**Table of band gap, effective electron mass and effective hole mass for crystals of space group C2/m that contain oxygen**

This exercise uses 14 crystals of space group C2/m that contain oxygen. Their band gap, effective electron mass and effective hole mass come from calculations with PBE in CP2K 2026.2. The crystal structures were relaxed beforehand with PBEsol. The mean atomic mass was worked out from the formula. It is not a result of the calculations.

| crystal | band gap (eV) | mean atomic mass (u) | electron mass (mₑ) | hole mass (mₑ) |
|---|---|---|---|---|
| LuGaO3 | 2.875 | 58.54 | 0.350 | 1.2 |
| HfSn3O8 | 1.952 | 55.22 | 0.272 | 1.6 |
| HfGeO4 | 3.525 | 52.52 | 0.504 | 2.3 |
| KY2AgO4 | 2.127 | 48.60 | 0.449 | 1.7 |
| K2WO4 | 4.666 | 46.58 | 0.595 | 3.1 |
| Zr2HfTiO8 | 2.484 | 44.73 | 1.120 | 2.1 |
| In2Ge2O7 | 1.998 | 44.26 | 0.238 | 1.3 |
| SiSn3O8 | 1.199 | 42.68 | 0.210 | 1.6 |
| Nb2O5 | 2.158 | 37.97 | 0.593 | 1.9 |
| Zr3SiO8 | 2.405 | 35.81 | 0.713 | 2.6 |
| SnSiO4 | 2.109 | 35.13 | 0.282 | 1.6 |
| Mn3CrAgO8 | 0.318 | 34.82 | 2.245 | 2.4 |
| Zr2TiSiO8 | 1.496 | 32.20 | 1.007 | 2.0 |
| TiO2 | 2.764 | 26.62 | 1.946 | 3.8 |

The effective hole mass ranges from 1.2 mₑ for LuGaO3 to 3.8 mₑ for TiO2. Crystals with a larger effective electron mass mostly have a larger effective hole mass as well. Compare LuGaO3 and SiSn3O8. The effective electron mass is larger for LuGaO3, 0.350 mₑ against 0.210 mₑ. Still, the effective hole mass of LuGaO3 is smaller, 1.2 mₑ against 1.6 mₑ. The mean effective hole mass is 2.6 mₑ for the 3 crystals that contain titanium. For the others it is 1.9 mₑ.